# Minimum direct gap, electron affinity and ionisation energy of films that contain arsenic

The following values of the minimum direct gap, electron affinity and ionisation energy refer to 8 films that contain arsenic and were obtained from HSE06 calculations performed with VASP. The crystal structures had been relaxed with PBE before these calculations were performed.

<table>
<tr><th>crystal</th><th>crystal structure</th><th>film</th><th>minimum direct gap (eV)</th><th>electron affinity (eV)</th><th>ionisation energy (eV)</th></tr>
<tr><td>AlInSbAs(11-20)</td><td>R3m</td><td>4.4 Å</td><td>2.274</td><td>3.448</td><td>5.58</td></tr>
<tr><td>Al5AsP4(11-20)</td><td>R3m</td><td>7.8 Å</td><td>2.218</td><td>4.087</td><td>6.13</td></tr>
<tr><td>GaAlAs2(11-20)</td><td>R3m</td><td>8.1 Å</td><td>2.121</td><td>3.821</td><td>5.59</td></tr>
<tr><td>AlIn4As2P3(11-20)</td><td>R3m</td><td>8.4 Å</td><td>1.889</td><td>3.729</td><td>5.62</td></tr>
<tr><td>AlGa2SbAs2(100)</td><td>I-4m2</td><td>8.4 Å</td><td>1.520</td><td>3.719</td><td>5.21</td></tr>
<tr><td>InAs(110)</td><td>zinc blende</td><td>8.8 Å</td><td>1.397</td><td>3.895</td><td>5.29</td></tr>
<tr><td>K2PdAs2(100)</td><td>Cmcm</td><td>6.6 Å</td><td>1.335</td><td>1.158</td><td>2.49</td></tr>
<tr><td>RuOsAs4(110)</td><td>P2/m</td><td>5.3 Å</td><td>0.957</td><td>4.256</td><td>4.85</td></tr>
</table>

At the upper end of the minimum direct gap values stands AlInSbAs(11-20), with 2.274 eV. At the lower end stands RuOsAs4(110), with 0.957 eV. A tendency can be seen for the ionisation energy to be higher in those crystals whose minimum direct gap is larger. An exception is AlInSbAs(11-20) compared with AlIn4As2P3(11-20): its minimum direct gap is larger, 2.274 eV against 1.889 eV, yet its ionisation energy, 5.58 eV, is lower than the 5.62 eV of AlIn4As2P3(11-20). Averaged over the 5 crystals that contain aluminium, the minimum direct gap is 2.004 eV. For the others it is 1.230 eV.